The table below gives the Young's modulus, elastic constant C11 and formation energy of 11 crystals of space group R3m, calculated with PBEsol in VASP.

```
crystal      Young's modulus (GPa)  C11 (GPa)  formation energy (eV/atom)
AlIn4P5                      88.51        123                     −0.2602
Al4P3N                      115.54        153                     −0.5645
Ga4In3Sb7                    61.94         81                     −0.0755
Zn3Cd2Te2S3                  45.70         75                     −0.5092
GaIn4Sb2P3                   63.25         86                     −0.0811
BaSrNF                       61.99        109                     −1.8499
GeS                          93.17        128                     −0.2775
AlCdSbSe                     58.00         86                     −0.3686
NiS                         179.19        248                     −0.4727
CdHgS2                       45.37         89                     −0.3951
CaLi4MgSi2                   43.42         88                     −0.2427
```

The elastic constant C11 runs from 75 GPa for Zn3Cd2Te2S3 up to 248 GPa for NiS. In most cases, going to a crystal with a higher Young's modulus also brings a higher elastic constant C11. The tendency does not hold everywhere. Take Ga4In3Sb7 and CdHgS2: Ga4In3Sb7 has the higher Young's modulus, 61.94 GPa against 45.37 GPa, but its elastic constant C11 of 81 GPa is lower than the 89 GPa of CdHgS2. It helps to group the crystals. Those that contain cadmium, 3 in all, have a mean elastic constant C11 of 83 GPa, while the others come to 127 GPa.